**Computed minimum direct gaps for crystals that contain gallium**

For 9 crystals that contain gallium, the minimum direct gaps given below were calculated with LDA in Quantum ESPRESSO 7.5. Geometries come from a separate, earlier relaxation with r2SCAN. The column of mean atomic mass is fixed by the composition and does not depend on the calculations.

```json
[
  {"crystal": "YSc2GaN4", "structure": "Cmmm", "mean atomic mass (u)": 38, "minimum direct gap (eV)": 0.409},
  {"crystal": "GaInBN3", "structure": "Imm2", "mean atomic mass (u)": 40, "minimum direct gap (eV)": 1.065},
  {"crystal": "Ga3InO6", "structure": "Cm", "mean atomic mass (u)": 42, "minimum direct gap (eV)": 1.760},
  {"crystal": "AlGaIn2O6", "structure": "Cm", "mean atomic mass (u)": 42, "minimum direct gap (eV)": 1.922},
  {"crystal": "Zn3GaInO6", "structure": "R3m", "mean atomic mass (u)": 43, "minimum direct gap (eV)": 0.429},
  {"crystal": "Ga3In2N5", "structure": "R3m", "mean atomic mass (u)": 51, "minimum direct gap (eV)": 0.191},
  {"crystal": "Al3Ga2As5", "structure": "R3m", "mean atomic mass (u)": 60, "minimum direct gap (eV)": 0.818},
  {"crystal": "Al2Ga3As5", "structure": "R3m", "mean atomic mass (u)": 64, "minimum direct gap (eV)": 0.606},
  {"crystal": "Ga2In3P5", "structure": "C2", "mean atomic mass (u)": 64, "minimum direct gap (eV)": 0.767}
]
```

At the top of the minimum direct gap scale stands AlGaIn2O6 with 1.922 eV, at the bottom Ga3In2N5 with 0.191 eV. The mean atomic mass and the minimum direct gap show no clear relation in this table. The 3 crystals that contain oxygen have a mean minimum direct gap of 1.370 eV, the others one of 0.643 eV.